Computed density, density of states near the Fermi level and Fermi velocity for crystals that contain rhenium

For 12 crystals that contain rhenium, we calculated the density, density of states near the Fermi level and Fermi velocity with PBE, using VASP 6.6.1, and the results are collected in the table below.

\begin{tabular}{lrrrr}
\hline
crystal & structure & density (g/cm³) & DOS within 0.2 eV of the Fermi level (states/eV per atom) & mean Fermi velocity (×10⁵ m/s) \\
\hline
ReW & Cmmm & 19.70 & 0.9 & 6.753 \\
TaRe2Mo & P2/m & 16.97 & 0.8 & 5.313 \\
RuRe & P-3m1 & 16.61 & 0.8 & 5.488 \\
TaNbRe2 & P2/m & 16.43 & 0.6 & 6.265 \\
TaCoRe & P3m1 & 15.82 & 1.0 & 3.218 \\
TiTaRe2 & P4mm & 15.74 & 0.5 & 5.308 \\
ZnAgRe2 & P4/mmm & 14.78 & 0.8 & 5.165 \\
GaNiPtRe & F-43m & 14.77 & 1.1 & 2.437 \\
InAgRe2 & P4/mmm & 14.63 & 1.1 & 3.995 \\
Ru2ReSi & Heusler & 12.43 & 1.4 & 2.403 \\
ZnNi2Re & Pmmm & 12.15 & 0.8 & 2.607 \\
MgReAs2 & R3m & 6.16 & 0.9 & 2.477 \\
\hline
\end{tabular}

The density ranges from 6.16 g/cm³ for MgReAs2 up to 19.70 g/cm³ for ReW. In general, the Fermi velocity is higher where the density is higher, although the trend is not strict.

An exception is TaRe2Mo: its density is higher than that of TaNbRe2 (16.97 g/cm³ against 16.43 g/cm³), yet its Fermi velocity is lower (5.313 ×10⁵ m/s against 6.265 ×10⁵ m/s). TaCoRe and TiTaRe2 have nearly the same density (15.82 g/cm³ and 15.74 g/cm³), but their Fermi velocity differs clearly, at 3.218 ×10⁵ m/s and 5.308 ×10⁵ m/s.